# Comparing volume per atom and density across crystals of two elements

Below, the table shows the volume per atom and density of 12 crystals of two elements, as we calculate them with PBE in VASP. We obtain the mean atomic mass from the formula, not from the calculations.

```
crystal,structure,mean atomic mass (u),volume per atom (Å³),density (g/cm³)
KH3,Cu3Au type,10.5,13.86,1.3
TiBr3,P6_3/mcm,71.9,31.72,3.8
CaO,CsCl type,28.0,12.68,3.7
Hg3P2,R32,132.7,31.74,6.9
PdGe4,Cmmm,79.4,19.21,6.9
Al3Ir,P6_3/mmc,68.3,15.58,7.3
CdCl3,Pm-3n,54.7,21.30,4.3
Al6O,P-3m1,25.4,14.50,2.9
Al2Cu,Fmmm,39.2,14.89,4.4
Cs3S,I4/mmm,107.7,45.21,4.0
AlC2,Cmme,17.0,11.52,2.5
Sb2I3,P-3m1,124.8,41.83,5.0
```

The mean atomic mass and the volume per atom mostly rise together: a higher mean atomic mass usually comes with a larger volume per atom. The trend breaks for Hg3P2 and Cs3S. Although the mean atomic mass of Hg3P2 is higher (132.7 u, compared with 107.7 u for Cs3S), the volume per atom of Hg3P2 is smaller (31.74 Å³, compared with 45.21 Å³).